# Mean nearest-neighbour distance and density in crystals that contain lead

Using VASP 6.6.1 and PBEsol, I worked out the mean nearest-neighbour distance and density of 12 crystals that contain lead. The results are gathered in the table. The mean atomic mass is not a result of the calculations. I read it off the formula.

| crystal | mean nearest-neighbour distance (Å) | mean atomic mass (u) | density (g/cm³) |
|---|---|---|---|
| SrFePb2S6 (I-42m) | 2.485 | 75.02 | 4.882 |
| Ge11Pb (P3m1) | 2.495 | 83.84 | 5.693 |
| BaPbS2 (R-3m) | 3.044 | 102.16 | 5.868 |
| PbPSe3 (P2_1/c) | 2.380 | 95.02 | 6.222 |
| SrZr2Nb2Pb2O12 (R-3m) | 2.123 | 55.91 | 6.662 |
| PbSbAsO6 (P-31c) | 1.957 | 55.54 | 6.716 |
| SnPb2Te2Se (P-3m1) | 3.104 | 144.55 | 7.759 |
| V5PbB2 (I4/mcm) | 2.216 | 60.44 | 7.934 |
| ZrTiSnPb3O9 (Cm) | 2.067 | 68.23 | 8.352 |
| ZrRuPb2O6 (I4mm) | 2.110 | 70.27 | 8.873 |
| Ag5Pb2O6 (P-31m) | 2.148 | 80.75 | 8.954 |
| Re6GePbC2 (P4/mmm) | 2.217 | 142.11 | 16.997 |

SnPb2Te2Se has the largest mean nearest-neighbour distance here (3.104 Å), while PbSbAsO6 sits at the other end with 1.957 Å. Crystals with a larger mean nearest-neighbour distance mostly turn out to have a higher mean atomic mass as well. The rule does not hold for Ge11Pb compared with Re6GePbC2. Its mean nearest-neighbour distance is larger (2.495 Å versus 2.217 Å), but its mean atomic mass is lower (83.84 u versus 142.11 u). SrZr2Nb2Pb2O12 and ZrTiSnPb3O9 also go against the trend. With 2.123 Å, the mean nearest-neighbour distance of SrZr2Nb2Pb2O12 is larger than the 2.067 Å of ZrTiSnPb3O9, but its mean atomic mass is lower, at 55.91 u compared with 68.23 u. I find V5PbB2 and Re6GePbC2 close in mean nearest-neighbour distance (2.216 Å and 2.217 Å) but well apart in mean atomic mass (60.44 u and 142.11 u).